The following 9 crystals that contain chlorine were calculated with PBE+D3(BJ) in Quantum ESPRESSO 7.5. The table gives their birefringence and refractive index. Geometries come from a prior relaxation with PBE.

```json
[
  {"crystal": "LaClO (P4/nmm)", "birefringence, extraordinary less ordinary index": -0.0602, "long-wavelength refractive index": 2.07},
  {"crystal": "NaLiBrCl (R3m)", "birefringence, extraordinary less ordinary index": -0.0088, "long-wavelength refractive index": 1.70},
  {"crystal": "SrCl2 (fluorite)", "birefringence, extraordinary less ordinary index": 0.0000, "long-wavelength refractive index": 1.70},
  {"crystal": "CsCl (CsCl type)", "birefringence, extraordinary less ordinary index": 0.0000, "long-wavelength refractive index": 1.66},
  {"crystal": "Na2BrCl (P4/mmm)", "birefringence, extraordinary less ordinary index": -0.0061, "long-wavelength refractive index": 1.63},
  {"crystal": "Li2ClF (P4/mmm)", "birefringence, extraordinary less ordinary index": -0.0379, "long-wavelength refractive index": 1.59},
  {"crystal": "NaCl (rock salt)", "birefringence, extraordinary less ordinary index": 0.0000, "long-wavelength refractive index": 1.58},
  {"crystal": "RbClO3 (R3m)", "birefringence, extraordinary less ordinary index": -0.1167, "long-wavelength refractive index": 1.52},
  {"crystal": "CsRbClF (P4mm)", "birefringence, extraordinary less ordinary index": -0.0047, "long-wavelength refractive index": 1.48}
]
```

LaClO shows the highest refractive index in the table (2.07). The lowest refractive index belongs to CsRbClF (1.48). Knowing the refractive index of a crystal here says little about its birefringence.